For 10 crystals of space group Immm, the minimum direct gaps come from calculations with PBEsol in SIESTA 5.4.2. The table collects them. All structures come from an earlier relaxation with r2SCAN. The mean atomic mass is not a result of the calculations. It follows from the formula.

| crystal | minimum direct gap (eV) | mean atomic mass (u) |
|---|---|---|
| Hf2SnO6 | 1.9 | 63.52 |
| Ti2SiGeO8 | 1.0 | 27.04 |
| Hf2GeO6 | 1.0 | 58.40 |
| Zr4TiO10 | 1.9 | 38.18 |
| HfTi3O8 | 2.0 | 37.51 |
| Lu2Se3 | 1.7 | 117.37 |
| ZrHf2O6 | 3.4 | 60.47 |
| Zr4GeO10 | 1.2 | 39.83 |
| Zr4HfO10 | 3.4 | 46.89 |
| Hf2TiO6 | 1.7 | 55.65 |

The mean minimum direct gap is 1.1 eV for the 3 crystals that contain germanium, and 2.3 eV for the others. In this table, the minimum direct gap and the mean atomic mass show no clear relation.